### Table of density, mean nearest-neighbour distance and formation energy for crystals of space group Fm-3m

Here I have collected density, mean nearest-neighbour distance and formation energy for 14 crystals of space group Fm-3m. All values were calculated with PET-MAD-S 1.6+D3(BJ), using UPET 0.3.1.

| crystal | density (g/cm³) | mean nearest-neighbour distance (Å) | formation energy (eV/atom) |
|---|---|---|---|
| Cs2GeH6 | 3.63 | 1.999 | −0.11 |
| Cs2GeF6 | 4.25 | 2.112 | −3.06 |
| BiF3 | 9.59 | 2.464 | −2.46 |
| Cs2GeCl6 | 3.46 | 2.604 | −1.74 |
| Li3As | 2.90 | 2.612 | −0.84 |
| K2TaNbS6 | 4.01 | 2.612 | −1.28 |
| Rb2SnCl6 | 3.30 | 2.690 | −1.84 |
| Cs2SnCl6 | 3.60 | 2.720 | −1.87 |
| K2AgSbCl6 | 2.98 | 2.844 | −1.47 |
| Cs2AgSbCl6 | 3.90 | 2.874 | −1.58 |
| Cs2SnBr6 | 4.56 | 2.888 | −1.66 |
| Cs7KF8 | 4.51 | 2.908 | −2.92 |
| Ba6BiAsN2 | 5.94 | 2.932 | −1.03 |
| Cs2AgSbBr6 | 4.69 | 3.012 | −1.42 |

Across these crystals, the density does not follow the formation energy in any obvious way. Cs2GeH6 has the highest formation energy here, at −0.11 eV/atom, and Cs2GeF6 the lowest, at −3.06 eV/atom. Among the 3 crystals that contain fluorine, the mean formation energy is −2.81 eV/atom, compared with −1.35 eV/atom for the remaining ones. Some of these crystals exist only on paper, and calculations of this kind cannot show whether all of them can be made.